Crystals of space group Imm2, with bulk modulus and Young's modulus

This table holds calculated bulk modulus and Young's modulus for 14 crystals of space group Imm2. The method is PET-OMat-S, and the program is UPET.

```
crystal      bulk modulus (GPa)  Young's modulus (GPa)
HgPb2Te3                     18                   26.6
In2Se2S                      19                   30.2
Hg7SeS6                      47                   44.8
Al2GaSb3                     48                   72.5
AlGa2Sb2As                   50                   77.7
Al2GaIn2As5                  57                   81.7
AlGaInP3                     72                  102.6
Al3AsP2                      77                  111.0
LaPrAl2Si2                   80                  131.2
Si4GeSnC4                   147                  226.7
Sc2AlN3                     150                  155.5
TaCrP2                      159                  195.3
Nb3AsP2                     174                  246.0
Ta2W2Si7Ge                  187                  339.2
```

The Young's modulus ranges from 26.6 GPa for HgPb2Te3 up to 339.2 GPa for Ta2W2Si7Ge. Crystals with a higher bulk modulus mostly have a higher Young's modulus too. Sc2AlN3 and Si4GeSnC4 go against this. Sc2AlN3 has the higher bulk modulus, 150 GPa to 147 GPa, while its Young's modulus of 155.5 GPa is lower than the 226.7 GPa of Si4GeSnC4. The 3 crystals that contain silicon have a mean Young's modulus of 232.4 GPa. The others average 104.0 GPa.